# Computed mean nearest-neighbour distance, formation energy and density for crystals of space group I4/mmm

The table below collects the mean nearest-neighbour distance, formation energy and density for 9 crystals of space group I4/mmm, computed with SevenNet-l3i5 in SevenNet. As for the mean atomic mass, that's read straight off the formula rather than computed.

```
crystal,mean nearest-neighbour distance (Å),formation energy (eV/atom),density (g/cm³),mean atomic mass (u)
CaC2,1.70,-0.07,2.19,21.4
Sc4InN5,2.25,-1.49,5.11,36.5
Zr3TiO8,2.17,-3.12,5.71,37.5
Ca2SnO4,2.08,-2.34,4.39,37.6
Na2HgO2,2.16,-1.07,5.66,55.7
K2WBr2Cl4,2.69,-1.31,3.45,62.6
BaRh2As2,2.67,-0.84,7.45,98.6
Ni2Pt,2.52,-0.04,13.60,104.2
BaCdSb2,3.21,-0.62,6.18,123.3
```

On the whole, mean nearest-neighbour distance and mean atomic mass go up together, in the sense that crystals whose mean nearest-neighbour distance is larger mostly have a higher mean atomic mass. Not every pair fits. With 2.25 Å, Sc4InN5 has a larger mean nearest-neighbour distance than Ca2SnO4 (2.08 Å), and still its mean atomic mass of 36.5 u is lower than that of Ca2SnO4, 37.6 u. Of all the crystals here, BaCdSb2 gives the largest mean nearest-neighbour distance, 3.21 Å, and CaC2 the smallest mean nearest-neighbour distance, 1.70 Å.